**Maximum instantaneous d-shell moment, Sommerfeld coefficient and maximum lasting d-shell moment of crystals of space group P-6m2**

16 crystals of space group P-6m2 were calculated with PBEsol+DMFT in w2dynamics 1.1.5 on the bands of Quantum ESPRESSO 7.5. The table gives their maximum instantaneous d-shell moment, Sommerfeld coefficient and maximum lasting d-shell moment. Before the calculations, each structure was relaxed using r2SCAN. The calculations assume a paramagnet at 600 K.

| crystal | max. instantaneous moment of a d shell (μB) | Sommerfeld coefficient γ (mJ/(K²·mol of atoms)) | max. lasting moment of a d shell (μB) |
|---|---|---|---|
| Al3Ru3W2 | 1.517 | 1.8 | 0.115 |
| Ti4AlSiN2 | 1.559 | 1.3 | 0.081 |
| CoCu7 | 1.652 | 4.5 | 1.134 |
| NbRuGe | 1.732 | 1.3 | 0.049 |
| WMo3N4 | 1.701 | 1.3 | 0.097 |
| Nb4AlSiN2 | 1.693 | 0.8 | 0.094 |
| Nb2P3 | 1.721 | 2.0 | 0.120 |
| Sc7Ti | 1.780 | 5.9 | 0.545 |
| Mo2P3 | 1.727 | 0.6 | 0.054 |
| TiTaAlC | 1.550 | 0.8 | 0.053 |
| Ta2VRu2N5 | 1.681 | 2.8 | 0.325 |
| ZrMoN2 | 1.663 | 1.1 | 0.122 |
| VMoN2 | 1.702 | 1.5 | 0.147 |
| TaMoN2 | 1.682 | 1.3 | 0.109 |
| NbMoN2 | 1.677 | 1.4 | 0.078 |
| TaRh6Mo | 1.800 | 1.9 | 0.081 |

Crystals with a larger maximum lasting d-shell moment mostly have a larger Sommerfeld coefficient as well. The trend breaks for ZrMoN2 and TaRh6Mo. Although the maximum lasting d-shell moment of ZrMoN2 is larger, at 0.122 μB against 0.081 μB, its Sommerfeld coefficient of 1.1 mJ/(K²·mol of atoms) is smaller than the 1.9 mJ/(K²·mol of atoms) of TaRh6Mo. CoCu7 has the largest maximum lasting d-shell moment in the table, 1.134 μB, and NbRuGe the smallest, 0.049 μB. VMoN2 0.147 μB, NbMoN2 0.078 μB, TaMoN2 0.109 μB. The maximum lasting d-shell moment does not change in one direction down the group.